Net spin moment per atom and volume per atom across crystals of four elements

This table brings together 7 crystals of four elements and reports their net spin moment per atom and volume per atom, which we compute with PBE in VASP 6.6.1. The calculations play no part in the mean atomic mass, which the formula already gives.

```
crystal	structure	mean atomic mass (u)	net moment per atom (μB)	volume per atom (Å³)
Sr2V2Ir4Ge3	Cmcm	114.9	0.00	20.3
ZrRuPb2O6	R3m	70.3	0.20	13.7
Fe4MoSiB	Cmc2_1	51.2	0.93	11.1
Ca2Al6Ga6Ni5	R-3m	50.2	0.00	15.8
Mn4AlInC2	P-6m2	48.2	0.98	11.9
TaV4FeO12	Cmmm	35.1	0.39	10.4
NaScFe2O4	P4/mmm	30.5	0.74	11.3
```

A larger net spin moment per atom usually goes with a smaller volume per atom, although the trend is not strict. Mn4AlInC2 and TaV4FeO12 run against this trend: Mn4AlInC2 has the larger net spin moment per atom (0.98 μB against 0.39 μB), yet its volume per atom is larger, 11.9 Å³ against 10.4 Å³. Of the crystals in the table, 3 contain iron. Their mean net spin moment per atom is 0.69 μB, against 0.29 μB for the remainder.